# Maximum shift of a host atom, defect formation energy and maximum gap near the Fermi level of nitrogen interstitials

Below are the maximum shift of a host atom, defect formation energy and maximum gap near the Fermi level for 8 nitrogen interstitials. All values come from PBE calculations that I ran in VASP 6.6.1.

```json
[
  {"crystal": "RuSb2", "crystal structure": "Pnnm", "defect": "N interstitial, +0.8% biaxial strain in the (001) plane, cell of 25 atoms", "max. shift of a host atom (Å)": 0.520, "defect formation energy (eV)": 2.5, "max. gap near the Fermi level (eV)": 0.275},
  {"crystal": "YN", "crystal structure": "zinc blende", "defect": "N interstitial, cell of 33 atoms", "max. shift of a host atom (Å)": 0.996, "defect formation energy (eV)": 4.8, "max. gap near the Fermi level (eV)": 1.251},
  {"crystal": "Al2GaBN4", "crystal structure": "Aem2", "defect": "N interstitial, cell of 33 atoms", "max. shift of a host atom (Å)": 0.644, "defect formation energy (eV)": 4.0, "max. gap near the Fermi level (eV)": 0.994},
  {"crystal": "ZrO2", "crystal structure": "P4_2/mnm", "defect": "N interstitial, cell of 25 atoms", "max. shift of a host atom (Å)": 0.723, "defect formation energy (eV)": 4.4, "max. gap near the Fermi level (eV)": 1.329},
  {"crystal": "Al2Ga3InN6", "crystal structure": "Cm", "defect": "N interstitial, cell of 25 atoms", "max. shift of a host atom (Å)": 0.643, "defect formation energy (eV)": 3.9, "max. gap near the Fermi level (eV)": 0.622},
  {"crystal": "Li16Nb2N8O", "crystal structure": "R-3", "defect": "N interstitial, cell of 28 atoms", "max. shift of a host atom (Å)": 0.642, "defect formation energy (eV)": 2.0, "max. gap near the Fermi level (eV)": 1.162},
  {"crystal": "YSc3In2N6", "crystal structure": "Pmm2", "defect": "N interstitial, cell of 25 atoms", "max. shift of a host atom (Å)": 0.461, "defect formation energy (eV)": 2.4, "max. gap near the Fermi level (eV)": 0.512},
  {"crystal": "LiZnN", "crystal structure": "half-Heusler", "defect": "N interstitial, cell of 49 atoms", "max. shift of a host atom (Å)": 0.716, "defect formation energy (eV)": 3.1, "max. gap near the Fermi level (eV)": 0.380}
]
```

I find the highest defect formation energy for the N interstitial in YN, 4.8 eV, and the lowest defect formation energy for the N interstitial in Li16Nb2N8O, 2.0 eV. I see a tendency for the defect formation energy to follow the maximum shift of a host atom: where the maximum shift of a host atom is larger, the defect formation energy is mostly higher too. Not every crystal fits. Compared with the N interstitial in RuSb2, the N interstitial in Li16Nb2N8O has a larger maximum shift of a host atom (0.642 Å versus 0.520 Å) but a lower defect formation energy (2.0 eV versus 2.5 eV). The N interstitial in Al2Ga3InN6 and the N interstitial in Li16Nb2N8O differ little in maximum shift of a host atom (0.643 Å versus 0.642 Å) and clearly in defect formation energy (3.9 eV versus 2.0 eV). All defects here are neutral. Their energies refer to atoms exchanged with the pure elements.